Maximum zone-centre phonon frequency without LO shift, mean nearest-neighbour distance and band gap computed for crystals of space group R3m

Below are maximum zone-centre phonon frequency without LO shift, mean nearest-neighbour distance and band gap of 10 crystals of space group R3m. All values were calculated with HSE06+D3 using VASP 6.6.1.

```
crystal  max. phonon at Γ, no LO shift (cm⁻¹)  mean nearest-neighbour distance (Å)  band gap (eV)
CSO                                   2102.52                                1.290          6.185
SeCO                                  2067.10                                1.340          5.303
AgCN                                  2310.14                                1.447          4.690
AuCN                                  2334.02                                1.413          4.431
CuCN                                  2305.07                                1.384          4.175
GaSe                                   311.20                                2.454          1.893
WS2                                    457.21                                2.391          1.718
MoS2                                   494.98                                2.381          1.585
MoSe2                                  370.66                                2.506          1.472
InSe                                   230.01                                2.640          1.217
```

AuCN has the highest maximum zone-centre phonon frequency without LO shift in the table, 2334.02 cm⁻¹, and InSe the lowest, 230.01 cm⁻¹. Crystals with a higher maximum zone-centre phonon frequency without LO shift mostly have a smaller mean nearest-neighbour distance.

AgCN and SeCO go against this: AgCN has the higher maximum zone-centre phonon frequency without LO shift (2310.14 cm⁻¹ against 2067.10 cm⁻¹), yet its mean nearest-neighbour distance is larger, 1.447 Å against 1.340 Å. Down one group, with only one element changed, the maximum zone-centre phonon frequency without LO shift rises at each step: CuCN 2305.07 cm⁻¹, AgCN 2310.14 cm⁻¹, AuCN 2334.02 cm⁻¹. Averaged over the 5 crystals that contain carbon, the maximum zone-centre phonon frequency without LO shift is 2223.77 cm⁻¹. The remaining entries average 372.81 cm⁻¹.